Surface energy and mean nearest-neighbour distance of films that contain silver

In this section we compare 16 films that contain silver. With MACE-MPA-0 in MACE 0.3.16, we calculate their surface energy and mean nearest-neighbour distance, which the table lists.

| crystal | crystal structure | film | surface energy (J/m²) | mean nearest-neighbour distance (Å) |
|---|---|---|---|---|
| AgReO4(001) | I4_1/a | 5.8 Å | 0.208 | 1.86 |
| Al3Cu2AgO6(100) | C2/m | 12.9 Å | 2.283 | 1.87 |
| ZnAg2SnO4(010) | C2/m | 4.8 Å | 0.831 | 2.02 |
| LaAgO2(11-20) | R-3m | 7.7 Å | 0.708 | 2.13 |
| Mg2AlAgS4(100) | I-42m | 8.5 Å | 0.844 | 2.31 |
| ThAgPO(100) | P4/nmm | 9.9 Å | 1.317 | 2.42 |
| AlInAg2Se4(100) | I-4 | 15.0 Å | 0.514 | 2.48 |
| Al2CoAg(110) | P4/mmm | 8.1 Å | 1.301 | 2.51 |
| AgMo(010) | P2_1/m | 12.3 Å | 1.577 | 2.60 |
| Al5NiAg2(110) | Pmm2 | 9.3 Å | 0.647 | 2.61 |
| Al2CuAg(110) | P4mm | 8.0 Å | 0.922 | 2.64 |
| LiAg2Ge(110) | Heusler | 4.5 Å | 0.611 | 2.74 |
| La2AgIrSb2(11-20) | R3m | 7.1 Å | 0.757 | 2.76 |
| Ag3Pd(11-20) | P-6m2 | 8.4 Å | 0.987 | 2.80 |
| ScAg(110) | CsCl type | 9.6 Å | 1.051 | 2.89 |
| Ag3Sn(100) | Pmmn | 7.3 Å | 0.569 | 2.98 |

The mean nearest-neighbour distance does not follow the surface energy in any clear way here. At 2.283 J/m², the surface energy of Al3Cu2AgO6(100) is the highest surface energy in the table. The lowest surface energy belongs to AgReO4(001), with 0.208 J/m².